Calculated values only: elastic constant C33, minimum optical phonon frequency, elastic constant C13 and elastic constant C12 of 13 crystals that contain silicon, obtained with SevenNet at the SevenNet-l3i5 level.

\begin{tabular}{lrrrrr}
\hline
crystal & structure & C33 (GPa) & min. optical phonon at Γ (cm⁻¹) & C13 (GPa) & C12 (GPa) \\
\hline
BaCa4Si3 & P4/mmm & 56.84 & 49.8 & 26.4 & 27 \\
La6ZnSiC2 & P4/mmm & 110.25 & -36.3 & 39.5 & 35 \\
SrSiB12 & P4/mmm & 339.32 & -258.9 & 52.9 & 50 \\
LaSiB12 & P4/mmm & 370.36 & -242.2 & 65.6 & 69 \\
TiSiO4 & P6\_3mc & 147.44 & 16.2 & 83.5 & 92 \\
CdCu2SiO4 & P-3m1 & 337.55 & 22.0 & 121.3 & 95 \\
GaCu2Ag4Si & R-3m & 148.59 & 27.3 & 87.2 & 104 \\
La2MgSiO6 & P4/mmm & 311.24 & -282.1 & 116.0 & 122 \\
CoIr2Si6 & P-3m1 & 256.27 & 43.2 & 153.2 & 124 \\
ZrSi7C8 & P3m1 & 391.64 & 40.0 & 88.7 & 125 \\
NiRuSi4 & R-3m & 172.90 & 65.2 & 134.7 & 145 \\
ZrW2Si2 & I4/mmm & 337.90 & 62.9 & 131.7 & 149 \\
Nb2V2SiGe & P4mm & 388.88 & 102.3 & 149.3 & 214 \\
\hline
\end{tabular}

Crystals with a higher elastic constant C13 mostly have a higher elastic constant C12 as well, though not in every case. CoIr2Si6 and ZrW2Si2 go against this: CoIr2Si6 has the higher elastic constant C13 (153.2 GPa against 131.7 GPa), yet its elastic constant C12 is lower, 124 GPa against 149 GPa. Between BaCa4Si3 (26.4 GPa) and CoIr2Si6 (153.2 GPa) lies the whole spread of elastic constant C13 in this table.

Phonon table: frequencies listed as negative are imaginary. An imaginary frequency shows that this form of the structure is not stable.